Below, 15 point defects in crystals that contain bismuth are listed together with their distance to the site's neighbours and change in volume per atom. All values were obtained from calculations with LDA in CP2K.

```
crystal,crystal structure,defect,mean distance to neighbours (Å),change in volume (%)
AlIn3BiAs3,Amm2,"Se-doped, cell of 32 atoms",2.67,-1.2
BiSb3Se6,R3m,4.17% P,2.72,-1.3
AlCdBiTe,R3m,"Br-doped, cell of 28 atoms",2.85,0.9
BiSe,P-3m1,5.56% Sb,2.90,-0.1
BiSb5Te6Se3,Cm,"Cd-doped, cell of 30 atoms",2.93,-1.1
InBi,zinc blende,"Pb-doped, cell of 32 atoms",2.96,1.0
GeBi2Te4,R3m,25% As,2.96,-8.3
In2SnBi2,C2/m,"Mg-doped, cell of 30 atoms",3.02,-0.2
NaBi2,cubic Laves,"Ge-doped, cell of 24 atoms",3.08,-2.0
Bi3Te2S,P-3m1,"Sn-doped, cell of 36 atoms",3.09,-0.4
Bi2Sb2Te5Se,P-1,"Pb-doped, cell of 30 atoms",3.10,-1.0
GaGe2BiTe5,P3m1,5% Br,3.13,0.4
GeBi2Sb2Te7,P3m1,16.7% Pb,3.15,-0.5
KBi2,cubic Laves,"Ge-doped, cell of 24 atoms",3.16,-1.4
Ca3BiN,Pm-3m,14.3% Sn,3.37,-0.1
```

No clear relation between the distance to the site's neighbours and the change in volume per atom is apparent in this table. Values of distance to the site's neighbours extend from 2.67 Å, calculated for Se-doped AlIn3BiAs3, up to 3.37 Å, calculated for Ca3BiN with 14.3% Sn.